## Calculated formation energy and mean nearest-neighbour distance of crystals that contain niobium

This table lists the formation energy and mean nearest-neighbour distance of 10 crystals that contain niobium, calculated with r2SCAN in VASP 6.6.1.

```
crystal     structure  formation energy (eV/atom)  mean nearest-neighbour distance (Å)
NbRu             R-3m                      0.0461                                 2.76
Ti3NbSi8         Amm2                     −0.5102                                 2.49
NbRe2       CdI2 type                      0.1121                                 2.71
NbMo3          P4/mmm                     −0.0744                                 2.75
Nb3Pb           Pm-3n                      0.0259                                 2.75
NbCuBr2F         P2/m                     −0.8675                                 2.35
Nb5C6        P6_3/mcm                     −0.2367                                 2.21
TaNb5C6         P-6m2                     −0.2679                                 2.27
TiTa2NbC4       I-4m2                     −0.8438                                 2.21
NaSrHfNbO6      F-43m                     −3.2539                                 2.16
```

There is a general tendency here: the mean nearest-neighbour distance is mostly larger where the formation energy is higher. Not every pair fits. The formation energy of Nb5C6 is higher than that of NbCuBr2F (−0.2367 eV/atom against −0.8675 eV/atom), and still the mean nearest-neighbour distance of Nb5C6 is smaller (2.21 Å against 2.35 Å). At 0.1121 eV/atom, the formation energy of NbRe2 is the highest formation energy here. The lowest formation energy is that of NaSrHfNbO6, at −3.2539 eV/atom.